## Crystals that contain carbon: density and mean nearest-neighbour distance

The table lists density and mean nearest-neighbour distance for 15 crystals that contain carbon, calculated with optB88-vdW in CP2K. Mean atomic mass is taken from the formula alone.

```
crystal,density (g/cm³),mean atomic mass (u),mean nearest-neighbour distance (Å)
LuC2 (I4/mmm),8.7,66.33,1.655
SiC (Pmma),3.1,20.05,1.767
NbSi3C4 (P3m1),4.1,28.15,1.923
Si5C3 (Cm),2.9,22.06,1.954
Ti2C (CdI2 type),4.5,35.91,2.117
SnGeSiC (P3m1),5.0,57.86,2.123
Nb2Mo2CN3 (P3m1),8.3,53.97,2.198
Hf2WC3 (I4/mmm),13.6,96.14,2.226
Hf2TiC3 (I4/mmm),10.3,73.48,2.228
Hf2NbCN2 (Imm2),11.6,81.65,2.239
GePb6C5 (P3m1),8.9,114.66,2.364
HfNbSiC (R3m),8.6,77.87,2.365
GeSn2C (P-4m2),5.8,80.52,2.406
Si3Ge5Sn3C (P3m1),4.7,67.96,2.411
Hf2InC (P6_3/mmc),11.4,120.95,2.485
```

- Density spans from 2.9 g/cm³ for Si5C3 to 13.6 g/cm³ for Hf2WC3.
- Crystals with a higher mean atomic mass mostly have a higher density, with some exceptions.
- One exception: the mean atomic mass of GeSn2C is higher than that of LuC2, 80.52 u against 66.33 u, yet its density, 5.8 g/cm³, is lower than 8.7 g/cm³.
- The volume per atom is 23.102 Å³ for GeSn2C and 12.713 Å³ for LuC2. This outweighs the heavier atoms of GeSn2C, so GeSn2C is the less dense of the two.